Using CP2K with PBE+D3(BJ), I calculated the longitudinal speed of sound, band gap and Debye temperature of 12 crystals that contain gallium, and these are the values. Measured band gaps are usually larger than those calculated with PBE+D3(BJ).

```
crystal               longitudinal speed of sound (km/s)  band gap (eV)  elastic Debye temperature (K)
SrGa3 (Cu3Au type)                                  3.81            0.0                          272.2
Ca2LiGa (Heusler)                                   4.94            0.0                          341.6
AlGaSbAs (Pm)                                       4.78            0.2                          305.7
AlGaIn2Sb4 (I-4)                                    3.92            0.2                          228.7
Al3Ga3Sb3AsP2 (P31m)                                5.06            0.2                          327.5
GaInO3 (P6_3/mmc)                                   6.46            1.3                          487.8
AlGaIn2Sb4 (R3m)                                    3.84            0.0                          220.9
GaP (zinc blende)                                   6.09            1.6                          432.1
Al3Ga3Sb3As2P (P31m)                                4.91            0.2                          315.7
GaCu2BSe4 (I-4)                                     4.70            0.9                          304.0
Ga4SbPN2 (I-42m)                                    5.06            0.0                          325.4
Ga3AsP2 (Imm2)                                      5.67            1.2                          397.4
```

Most crystals with a higher longitudinal speed of sound also have a higher Debye temperature. An exception to this tendency: Ga4SbPN2 has a longitudinal speed of sound of 5.06 km/s, above the 4.94 km/s of Ca2LiGa, but its Debye temperature (325.4 K) is lower than that of Ca2LiGa (341.6 K). Split by whether they contain aluminium, the crystals give mean Debye temperatures of 279.7 K (the 5 that do) and 365.8 K (the rest).